Calculated minimum direct gap and effective hole mass for crystals that contain oxygen

The minimum direct gap and effective hole mass shown for these 8 crystals that contain oxygen come from mBJ calculations run in VASP. Relaxation of the crystal structures was done first, with r2SCAN. No calculation is needed for the mean atomic mass, which the formula fixes.

| crystal | structure | minimum direct gap (eV) | mean atomic mass (u) | hole mass (mₑ) |
|---|---|---|---|---|
| TiSi2O6 | C2 | 5.160 | 22.2 | 3.572 |
| Ti2GeO6 | C222 | 4.648 | 29.4 | 3.175 |
| LuYTa2O8 | C2 | 5.437 | 62.8 | 2.422 |
| HfSi2SnO8 | Imm2 | 4.731 | 40.1 | 1.868 |
| AgNbO3 | cubic perovskite | 1.666 | 49.8 | 1.496 |
| BaZrHfPbO6 | I-4 | 4.562 | 71.0 | 1.367 |
| NbPb2BiO6 | I4/m | 2.436 | 81.2 | 0.454 |
| CaAlBiO | P6_3mc | 1.920 | 73.0 | 0.260 |

In most cases, a crystal with a higher mean atomic mass has a smaller effective hole mass. LuYTa2O8 has a higher mean atomic mass than HfSi2SnO8 (62.8 u against 40.1 u). Its effective hole mass, at 2.422 mₑ, is nevertheless larger than the 1.868 mₑ of HfSi2SnO8. The effective hole mass ranges from 0.260 mₑ for CaAlBiO to 3.572 mₑ for TiSi2O6.

These calculations say nothing about whether every crystal listed can be made, and some are known only on paper.